The table lists the band gaps of 6 crystals that contain bromine, calculated with r2SCAN in VASP 6.6.1. Before these calculations, all structures had been relaxed with r2SCAN+rVV10. Only the chemical formula is needed for the mean atomic mass, so it is not a result of the calculations.

| crystal | band gap (eV) | mean atomic mass (u) |
|---|---|---|
| MoTe4Br (P-1) | 0.970 | 114.38 |
| FeCoPBr (Pmm2) | 0.000 | 56.41 |
| PbBr2 (P3m1) | 2.915 | 122.34 |
| CrBr3 (R-3) | 1.950 | 72.93 |
| AgPbBrO (P4/nmm) | 0.662 | 102.74 |
| GeSnBr2O2 (P4mm) | 0.000 | 63.86 |

The mean atomic mass and the band gap tend to rise together: a higher mean atomic mass usually comes with a larger band gap. MoTe4Br and CrBr3 run against this tendency. The mean atomic mass is 114.38 u for MoTe4Br and 72.93 u for CrBr3, but the band gap of MoTe4Br, 0.970 eV, is smaller than that of CrBr3, 1.950 eV.